### Crystals that contain sulfur and their calculated density of states near the Fermi level and formation energy

For 10 crystals that contain sulfur, the density of states near the Fermi level and formation energy listed in the table are results of calculations carried out with GPAW at the PBEsol level. The mean atomic mass given in the table is not a calculated result but follows directly from the chemical formula.

```
crystal      structure  mean atomic mass (u)  DOS within 0.2 eV of the Fermi level (states/eV per atom)  formation energy (eV/atom)
Ti4CdP4S        I4/mmm                    46                                                        0.7                       −0.65
Sc6As2S           C2/m                    50                                                        1.0                       −1.15
NbMoS4            Cmmm                    53                                                        0.7                       −0.77
WSiS5             I4mm                    53                                                        0.5                        0.12
CoCu2SnS4        I-42m                    54                                                        0.5                       −0.34
NbSnS4            Cmmm                    57                                                        0.3                       −0.60
LaGa2InS6       P4/mmm                    59                                                        0.7                       −0.67
BaNiS2          P4/nmm                    65                                                        0.5                       −1.29
Cd3GeS4            R3m                    67                                                        0.1                       −0.50
Zn3SnTeSe2S       Pmm2                    79                                                        0.2                       −0.35
```

The highest density of states near the Fermi level in the set belongs to Sc6As2S (1.0 states/eV per atom), and the lowest to Cd3GeS4 (0.1 states/eV per atom). On the whole, the density of states near the Fermi level and the mean atomic mass move in opposite directions: where the density of states near the Fermi level is higher, the mean atomic mass is usually lower. A counterexample is provided by LaGa2InS6, whose density of states near the Fermi level is higher than that of WSiS5 (0.7 states/eV per atom against 0.5 states/eV per atom) while its mean atomic mass is higher (59 u against 53 u). A mean density of states near the Fermi level of 0.3 states/eV per atom is found for the 3 crystals that contain tin, whereas the others reach an average of 0.6 states/eV per atom.